The lattice parameter a and band gap of crystals of space group P-6m2 that contain bromine as calculated

Below are 6 crystals of space group P-6m2 that contain bromine with their lattice parameter a and band gap. All values are calculated, with PBEsol in SIESTA.

\begin{tabular}{lrr}
\hline
crystal & a (Å) & band gap (eV) \\
\hline
Y2BrNF2 & 3.93 & 2.42 \\
La2BrNF2 & 4.17 & 1.48 \\
RbSn2AsBr2 & 4.23 & 0.00 \\
Sc2BrNF2 & 3.71 & 1.63 \\
Tl3IBr2 & 4.54 & 1.78 \\
Co2PBr & 3.21 & 0.00 \\
\hline
\end{tabular}

The band gap shows no steady trend as the changing element moves down its group (Sc2BrNF2 1.63 eV, Y2BrNF2 2.42 eV, La2BrNF2 1.48 eV). There is no clear tendency linking the band gap with the lattice parameter a among these crystals. A mean band gap of 1.84 eV is found for the 3 crystals that contain fluorine, against 0.59 eV for the remaining ones.